Table of ionisation energy and band gap for films with (100) faces that contain oxygen

This table collects calculated ionisation energy and band gap for 7 films with (100) faces that contain oxygen, obtained with LAK in VASP. Before these calculations, all structures had been relaxed with PBEsol.

| crystal | crystal structure | film | ionisation energy (eV) | band gap (eV) |
|---|---|---|---|---|
| NaNO2(100) | Imm2 | 8.9 Å | 5.774 | 2.7 |
| TiSiO4(100) | Cmmm | 12.5 Å | 8.044 | 1.8 |
| SiO2(100) | rutile | 12.6 Å | 9.110 | 5.6 |
| Mg5ZnO6(100) | – | 13 Å, Mg at the surface | 5.383 | 3.8 |
| TiO2(100) | P4_2/mnm | 13.8 Å | 8.087 | 2.7 |
| SiGeO4(100) | Pmn2_1 | 8.4 Å | 7.306 | 1.8 |
| Al3InO6(100) | – | 12 Å, In at the surface | 6.821 | 3.9 |

The band gap does not follow the ionisation energy in any clear way here.